Results for films with (110) faces that contain chlorine: band gap and electron affinity

Below are calculated values of band gap and electron affinity for 10 films with (110) faces that contain chlorine. All calculations used PBE in CP2K.

```
crystal          crystal structure                     film  band gap (eV)  electron affinity (eV)
RbKCl2(110)                 P4/mmm                   19.7 Å          4.763                    1.29
KCl(110)                 CsCl type                   13.6 Å          4.219                    1.34
NaLiCl2(110)                     –   7 Å, Na at the surface          4.515                    1.52
LiCl(110)                        –   7 Å, Li at the surface          5.180                    1.67
SrCa2Cl2F4(110)                  –  10 Å, Cl at the surface          5.481                    3.24
LiAgCl2(110)                     –   7 Å, Ag at the surface          1.985                    4.02
LiCuCl2(110)                     –   7 Å, Cu at the surface          1.228                    4.10
CuCl(110)              zinc blende                    9.6 Å          1.028                    4.15
AgCl(110)                rock salt                   11.9 Å          1.058                    4.69
Cs2PbCl6(110)                Fm-3m                   11.5 Å          1.223                    5.97
```

The electron affinity ranges from 1.29 eV for RbKCl2(110) to 5.97 eV for Cs2PbCl6(110). Most crystals with a larger electron affinity show a smaller band gap. Compare SrCa2Cl2F4(110) and KCl(110). The electron affinity is 3.24 eV for SrCa2Cl2F4(110) and 1.34 eV for KCl(110), and the band gap is 5.481 eV for SrCa2Cl2F4(110) and 4.219 eV for KCl(110). The crystal with the larger electron affinity thus has the larger band gap, against the tendency.